For 17 crystals of space group I-42m that contain selenium, the table gives the formation energy, density and lattice parameter a, as calculated with PET-MAD-S 1.6 in UPET 0.3.1. The mean atomic mass follows directly from the formula and was not calculated.

```
crystal     mean atomic mass (u)  formation energy (eV/atom)  density (g/cm³)  a (Å)
Au3AsSe4                  122.71                       0.104            8.006  5.927
Cd4Te3Se                  113.93                      -0.621            5.634  6.452
GaInTl2Se4                113.65                      -0.687            6.790  8.146
AlCd2AuSe4                 95.58                      -0.669            6.003  6.028
Cu2HgSnSe4                 95.28                      -0.332            6.393  5.875
Ag3AsSe4                   89.30                      -0.101            5.662  6.041
TiAg4Se4                   88.36                      -0.487            5.859  6.179
HfZnCu2Se4                 85.86                      -0.739            6.241  5.704
Cu2AgSbSe4                 84.08                      -0.202            5.773  5.849
MgAg2GeSe4                 78.57                      -0.534            5.049  5.788
CdCu2GeSe4                 78.50                      -0.417            5.630  5.784
Cu2AgAsSe4                 78.22                      -0.171            5.694  5.816
Mg2InAgSe4                 73.40                      -0.994            4.499  6.051
Cu2AgPSe4                  72.73                      -0.203            5.540  5.790
Zn2AlAgSe4                 72.69                      -0.795            5.105  5.812
Cu3AsSe4                   72.68                      -0.198            5.640  5.567
MgCu2GeSe4                 67.49                      -0.583            4.938  5.718
```

Au3AsSe4 has the highest density in the table, 8.006 g/cm³, and Mg2InAgSe4 the lowest, 4.499 g/cm³. Mean atomic mass and density mostly rise together: a higher mean atomic mass usually means a higher density. This does not hold for Cd4Te3Se and HfZnCu2Se4. The mean atomic mass of Cd4Te3Se, 113.93 u, exceeds the 85.86 u of HfZnCu2Se4, but the density of Cd4Te3Se is lower: 5.634 g/cm³ against 6.241 g/cm³. Density is mean atomic mass over volume per atom. For Cd4Te3Se the denominator is 33.6 Å³, for HfZnCu2Se4 it is 22.8 Å³, and this difference outweighs the heavier atoms of Cd4Te3Se. Hence Cd4Te3Se is less dense than HfZnCu2Se4. Another exception follows from the values. Mean atomic mass: MgAg2GeSe4 78.57 u, Cu3AsSe4 72.68 u. Density: MgAg2GeSe4 5.049 g/cm³, Cu3AsSe4 5.640 g/cm³. Thus MgAg2GeSe4 has the higher mean atomic mass of the two, while its density is lower. MgAg2GeSe4 is less dense than Cu3AsSe4 because its atoms occupy more space (25.8 Å³ against 21.4 Å³ per atom). This outweighs the higher mean atomic mass of MgAg2GeSe4. Average density of the 3 crystals that contain magnesium: 4.829 g/cm³. Of the others: 5.998 g/cm³.